Crystals of three elements: minimum direct gap, mean nearest-neighbour distance and density

Here we compare minimum direct gap, mean nearest-neighbour distance and density for 15 crystals of three elements. The values come from calculations with PBE, run in GPAW. Unlike the other values, the mean atomic mass is not computed. It is read off the formula.

```
crystal           structure  minimum direct gap (eV)  mean atomic mass (u)  mean nearest-neighbour distance (Å)  density (g/cm³)
TlSnF3     cubic perovskite                      1.7                  76.0                               2.5474            6.059
LiMgH3                  R3c                      4.3                   6.9                               1.9245            1.204
Cs2BrCl                C2/m                      4.4                  95.3                               3.5824            3.354
CaZnF4               I4_1/a                      5.1                  30.2                               2.0201            3.756
Mg2CdSe3              P-3m1                      1.5                  66.3                               2.7786            5.056
Al3InP4               P-43m                      1.8                  40.0                               2.4153            2.999
CuAgBr2                 R3m                      0.4                  82.8                               2.5404            5.057
Ge2SiN4               I-42d                      2.5                  32.8                               1.7899            4.915
Cs2Ni3Se4              Fmmm                      0.8                  84.2                               2.6330            4.913
SiPb2Se4             P2_1/c                      1.9                 108.3                               2.4765            5.778
KNbO3                  Amm2                      3.2                  36.0                               2.0637            4.457
Na5I2Cl3               C2/m                      3.5                  47.5                               2.8983            2.843
ZnGa2Te4                I-4                      1.0                 102.2                               2.6735            5.386
CdSnO2                 I4mm                      0.9                  65.8                               2.1870            5.876
HfTiO4                F-43m                      4.0                  48.4                               1.8447            2.896
```

As a rule, a higher mean atomic mass goes with a larger mean nearest-neighbour distance. Some crystals may not follow it. One exception is SiPb2Se4 compared with Na5I2Cl3. The mean atomic mass of SiPb2Se4 is higher (108.3 u against 47.5 u). Its mean nearest-neighbour distance, 2.4765 Å, is still smaller than the 2.8983 Å of Na5I2Cl3. The largest mean nearest-neighbour distance belongs to Cs2BrCl (3.5824 Å). The smallest mean nearest-neighbour distance belongs to Ge2SiN4 (1.7899 Å). By mean atomic mass, Na5I2Cl3 and HfTiO4 are almost equal (47.5 u and 48.4 u). By mean nearest-neighbour distance, they are not: 2.8983 Å against 1.8447 Å.